Below are 12 films with (010) faces. The band gap, ionisation energy and electron affinity shown for them are LAK results from VASP. The structures were relaxed beforehand. That was done with PBEsol.

```json
[
  {"crystal": "AlGa2SbAs2(010)", "crystal structure": "Imm2", "film": "6.2 Å", "band gap (eV)": 0.3, "ionisation energy (eV)": 4.964, "electron affinity (eV)": 4.7},
  {"crystal": "Ga3In2As3P2(010)", "crystal structure": "Imm2", "film": "8.1 Å", "band gap (eV)": 1.3, "ionisation energy (eV)": 5.189, "electron affinity (eV)": 3.9},
  {"crystal": "AlIn2P3(010)", "crystal structure": "Imm2", "film": "18.2 Å", "band gap (eV)": 1.8, "ionisation energy (eV)": 5.705, "electron affinity (eV)": 3.9},
  {"crystal": "Ga2Se3(010)", "crystal structure": "Cc", "film": "17.5 Å", "band gap (eV)": 1.8, "ionisation energy (eV)": 5.660, "electron affinity (eV)": 3.8},
  {"crystal": "Zn3HgS4(010)", "crystal structure": "Cm", "film": "7.7 Å", "band gap (eV)": 2.6, "ionisation energy (eV)": 6.381, "electron affinity (eV)": 3.7},
  {"crystal": "RbHfAgTe3(010)", "crystal structure": "P2_1/m", "film": "12.5 Å", "band gap (eV)": 1.2, "ionisation energy (eV)": 4.788, "electron affinity (eV)": 3.6},
  {"crystal": "Si5Sn(010)", "crystal structure": "Imm2", "film": "17.8 Å, H-capped", "band gap (eV)": 1.0, "ionisation energy (eV)": 4.499, "electron affinity (eV)": 3.5},
  {"crystal": "BiSbTe2Se(010)", "crystal structure": "Cm", "film": "4.2 Å", "band gap (eV)": 1.5, "ionisation energy (eV)": 4.929, "electron affinity (eV)": 3.4},
  {"crystal": "Ta2O5(010)", "crystal structure": "Cmmm", "film": "6.5 Å", "band gap (eV)": 2.6, "ionisation energy (eV)": 5.902, "electron affinity (eV)": 3.3},
  {"crystal": "BaPCl(010)", "crystal structure": "Cc", "film": "4.7 Å", "band gap (eV)": 1.7, "ionisation energy (eV)": 3.923, "electron affinity (eV)": 2.2},
  {"crystal": "ZrHfO4(010)", "crystal structure": "Pmmn", "film": "5.4 Å", "band gap (eV)": 2.9, "ionisation energy (eV)": 4.970, "electron affinity (eV)": 2.0},
  {"crystal": "CsHClF(010)", "crystal structure": "Ima2", "film": "3.4 Å", "band gap (eV)": 5.7, "ionisation energy (eV)": 6.948, "electron affinity (eV)": 1.2}
]
```

- In the table, CsHClF(010) has the highest ionisation energy. That value is 6.948 eV. At the other end sits BaPCl(010), with 3.923 eV.
- The ionisation energy and the band gap tend to move together. A higher ionisation energy usually comes with a larger band gap. There can be exceptions.
- Not every pair follows this. For AlGa2SbAs2(010), the ionisation energy is 4.964 eV, above the 3.923 eV of BaPCl(010). But the band gap of AlGa2SbAs2(010) is 0.3 eV, which is smaller than the 1.7 eV of BaPCl(010).
- Here is another exception. AlIn2P3(010) has the higher ionisation energy, 5.705 eV against 4.970 eV for ZrHfO4(010). Still, its band gap is smaller: 1.8 eV against 2.9 eV.